## Calculated minimum direct gap, density and mean nearest-neighbour distance for crystals of space group I4/mmm

Minimum direct gap, density and mean nearest-neighbour distance were calculated for 7 crystals of space group I4/mmm with r2SCAN in GPAW 26.7.0 and are collected below. Note on mean atomic mass: derived from the formula only.

<table>
<tr><th>crystal</th><th>minimum direct gap (eV)</th><th>density (g/cm³)</th><th>mean atomic mass (u)</th><th>mean nearest-neighbour distance (Å)</th></tr>
<tr><td>K2MgF4</td><td>7.67</td><td>2.882</td><td>25.5</td><td>2.1694</td></tr>
<tr><td>MgCu2S2</td><td>0.73</td><td>4.578</td><td>43.1</td><td>2.5124</td></tr>
<tr><td>YSc2N3</td><td>0.68</td><td>4.862</td><td>36.8</td><td>2.2238</td></tr>
<tr><td>Na2PdI6</td><td>0.54</td><td>4.503</td><td>101.5</td><td>2.9758</td></tr>
<tr><td>Pb3Te2S</td><td>0.52</td><td>7.832</td><td>151.5</td><td>3.0727</td></tr>
<tr><td>Ca4CI4</td><td>0.44</td><td>4.206</td><td>75.5</td><td>2.9452</td></tr>
<tr><td>SnPb2Se3</td><td>0.15</td><td>7.433</td><td>128.3</td><td>3.0296</td></tr>
</table>

Sorting by mean atomic mass reproduces the order by mean nearest-neighbour distance without exception. Pb3Te2S has the largest mean nearest-neighbour distance in the table, 3.0727 Å. K2MgF4 has the smallest, 2.1694 Å.